### Calculated minimum optical phonon frequency, band gap and lattice parameter c of crystals with the wurtzite structure

Below are 12 crystals with the wurtzite structure with their minimum optical phonon frequency, band gap and lattice parameter c. All values were calculated with LDA using SIESTA.

| crystal | min. optical phonon at Γ (cm⁻¹) | band gap (eV) | c (Å) |
|---|---|---|---|
| MgS | 83.8 | 3.3 | 6.3797 |
| HgS | 28.5 | 0.0 | 6.5178 |
| GaSb | 37.8 | 0.0 | 7.0609 |
| BN | 475.2 | 5.1 | 4.1867 |
| LiCl | 77.2 | 5.8 | 5.8924 |
| HgTe | 16.9 | 0.0 | 7.5128 |
| AlN | 238.9 | 4.6 | 4.9512 |
| InC | 78.7 | 0.0 | 6.0692 |
| InSb | 29.6 | 0.0 | 7.5165 |
| CdTe | 25.5 | 0.7 | 7.4586 |
| CuCl | 29.7 | 1.1 | 6.1289 |
| SiC | 260.2 | 2.1 | 5.0310 |

Crystals with a larger band gap mostly have a smaller lattice parameter c. An exception: CdTe, with band gap 0.7 eV, has a lattice parameter c of 7.4586 Å, while InC, with band gap 0.0 eV, has 6.0692 Å. So CdTe has the larger band gap, but its lattice parameter c is larger.